For 10 crystals with the Heusler structure, the table gives the net spin moment per atom and lattice parameter a, all calculated in the unnamed code at the PBEsol level.

```
crystal  net moment per atom (μB)  a (Å)
CrAlFe2                     0.232   5.60
MnAlCo2                     1.003   5.62
MnCo2Sn                     1.254   5.90
TiCo2Sn                     0.498   6.01
MnCuPd2                     1.118   6.01
MnGaPt2                     1.014   6.13
MnRh2Sn                     1.172   6.20
TmInCu2                     0.369   6.52
LaTiPt2                     0.271   6.80
EuAu2Sn                     1.700   7.03
```

For this set, the lattice parameter a and the net spin moment per atom look largely unrelated.